Calculated band gaps of crystals that contain cadmium

The table below lists the band gaps of 12 crystals that contain cadmium, as I calculated them with WC in FLEUR MaX-R8.1. All calculations start from structures that I relaxed earlier with HSE06. No calculation was needed for the mean atomic mass, since the formula fixes it.

```
crystal       structure  mean atomic mass (u)  band gap (eV)
CdSnPb2Se4          R3m                 120.2           0.23
CdTe           wurtzite                 120.0           0.56
MgCdTe2           P-4m2                  98.0           1.33
Al2CdTe4          P-42m                  96.7           1.35
CdBr2          fluorite                  90.7           0.16
Mg3CdTe4          P-43m                  87.0           1.73
Cd2SeO            P-4m2                  79.9           0.00
MgCdSe2           P-4m2                  73.7           1.33
CdGeP2            I-42d                  61.7           0.72
CdCu2SiSe2S2       Fmm2                  61.2           0.61
SrCdO2           P4/mmm                  58.0           0.00
MgCdS2            P-4m2                  50.2           1.94
```

There is no clear tendency linking the band gap with the mean atomic mass among these crystals. Separating out the 4 crystals that contain magnesium gives a mean band gap of 1.58 eV for them and 0.45 eV for the rest.